## Computed effective electron mass and density of crystals that contain germanium

This memo covers 8 crystals that contain germanium. For each one the table gives effective electron mass and density, as calculated with rev-vdW-DF2 in Quantum ESPRESSO.

| crystal | electron mass (mₑ) | density (g/cm³) |
|---|---|---|
| Ge3SnSe4 (Pm) | 0.230 | 5.5 |
| Mg3GeO4 (Cm) | 0.458 | 4.0 |
| BaGeBr4 (P4/nmm) | 0.400 | 4.6 |
| ZnGeO2 (P4mm) | 0.911 | 4.7 |
| Ge3SnTe2Se2 (Pm) | 0.197 | 5.8 |
| Ge3SnI8 (P-6m2) | 0.742 | 4.7 |
| Ge2Bi2Te5 (P-3m1) | 0.129 | 7.1 |
| Ge4Te2SeS (P2_1/m) | 0.176 | 5.5 |

Ge2Bi2Te5 comes out on top for density with 7.1 g/cm³, while Mg3GeO4 sits at the bottom with 4.0 g/cm³. Sorting by density mostly sorts by effective electron mass in reverse: crystals with a higher density generally show a smaller effective electron mass. The trend breaks for ZnGeO2 and Mg3GeO4. With 4.7 g/cm³ against 4.0 g/cm³, the density of ZnGeO2 is higher, while its effective electron mass of 0.911 mₑ is larger than the 0.458 mₑ of Mg3GeO4.